Crystals of space group P4/mmm and their mean nearest-neighbour distance, minimum optical phonon frequency and formation energy

Here we have 8 crystals of space group P4/mmm, and for each one the table lists the mean nearest-neighbour distance, minimum optical phonon frequency and formation energy, which we calculated with MACE-MPA-0 in MACE 0.3.16.

| crystal | mean nearest-neighbour distance (Å) | min. optical phonon at Γ (cm⁻¹) | formation energy (eV/atom) |
|---|---|---|---|
| Ca2Ir2O5 | 2.12 | -260 | -1.5166 |
| TaSn2BiO6 | 2.23 | -247 | -1.5779 |
| BaHf3O6 | 2.23 | -230 | -2.8979 |
| LaTiSO2 | 2.24 | -152 | -2.6578 |
| La2Ti2TeO5 | 2.24 | -134 | -2.6676 |
| In5Ag | 3.18 | 11 | 0.0001 |
| InCu6Sn | 2.73 | 82 | 0.0258 |
| V2CoAu | 2.42 | 98 | 0.0402 |

The mean nearest-neighbour distance spans from 2.12 Å for Ca2Ir2O5 up to 3.18 Å for In5Ag. So mean nearest-neighbour distance and minimum optical phonon frequency tend to rise together, and a larger mean nearest-neighbour distance generally means a higher minimum optical phonon frequency. Against the trend, In5Ag has a larger mean nearest-neighbour distance than V2CoAu, 3.18 Å against 2.42 Å, and a minimum optical phonon frequency that is lower, 11 cm⁻¹ against 98 cm⁻¹. If you see a minus sign in front of a phonon frequency here, read it as an imaginary frequency. That is the sign that this form of the structure is not stable.